## Calculated density and volume per atom of crystals that contain arsenic

Table 1 lists the density and volume per atom of 10 crystals that contain arsenic, calculated at the PBEsol level with the unnamed code.

| crystal | structure | density (g/cm³) | volume per atom (Å³) |
|---|---|---|---|
| Al4Ga2Sb3AsP2 | P1 | 4.20 | 24.723 |
| Ba2Zn3As2O2 | I4/mmm | 6.49 | 18.563 |
| Al2GaInBAs5 | R3m | 4.72 | 21.959 |
| In2AsP | Pmn2_1 | 5.22 | 26.709 |
| LaZnAuAs2 | P3m1 | 8.34 | 21.956 |
| BaNi2As2 | I4/mmm | 6.97 | 19.284 |
| Al3AuAs2Se2 | P-4m2 | 5.20 | 23.400 |
| Y2Sc4As3Te3 | P-1 | 5.71 | 23.404 |
| AlIn5As3N3 | P3m1 | 5.89 | 20.375 |
| NiRhAs | P4/nmm | 10.17 | 12.877 |

With few exceptions, the density is lower where the volume per atom is larger. Exceptions do occur. In2AsP has a larger volume per atom than Al2GaInBAs5 (26.709 Å³ against 21.959 Å³), yet its density is higher (5.22 g/cm³ against 4.72 g/cm³).

In2AsP is denser than Al2GaInBAs5 even though its volume per atom is larger. The reason is the mean atomic mass, 84 u for In2AsP against 62 u for Al2GaInBAs5, which enters the density directly as mean mass divided by volume per atom. Of all entries, In2AsP has the largest volume per atom (26.709 Å³) and NiRhAs the smallest (12.877 Å³).